### Table of change in volume per atom and distance to the site's neighbours for point defects in crystals that contain silicon

Listed below are the calculated change in volume per atom and distance to the site's neighbours of 11 point defects in crystals that contain silicon. All values come from r2SCAN calculations carried out in VASP 6.6.1.

```
crystal     crystal structure                      defect  change in volume (%)  mean distance to neighbours (Å)
BaSi2                  P4_332  Sr-doped, cell of 24 atoms                −1.040                             3.35
Si7Sn                   I-42m   P-doped, cell of 32 atoms                −0.669                             2.35
CdCu2SiS4              Pmn2_1  Ag-doped, cell of 32 atoms                −0.405                             2.54
WMo2Si6                  C222  Re-doped, cell of 36 atoms                −0.146                             2.62
Si3Ge3N8                 P31c  Al-doped, cell of 28 atoms                 0.262                             1.85
ZrSiS                  P4/nmm                    12.5% Ga                 0.465                             2.69
HfTi3Si4                   Pm                    6.25% Al                 0.770                             2.65
TiMoSi                   Ima2                      25% Ta                 1.449                             2.96
ZrTi2TaSi8               Pmm2                    3.12% Sb                 1.659                             2.72
YNi2Si2                I4/mmm  Ag-doped, cell of 25 atoms                 2.334                             2.46
Si4Ge4PbC                Imm2                      25% Sb                11.243                             2.56
```

There is no clear tendency linking the distance to the site's neighbours to the change in volume per atom here. Of all crystals listed, Sr-doped BaSi2 has the largest distance to the site's neighbours (3.35 Å), while Al-doped Si3Ge3N8 has the smallest (1.85 Å).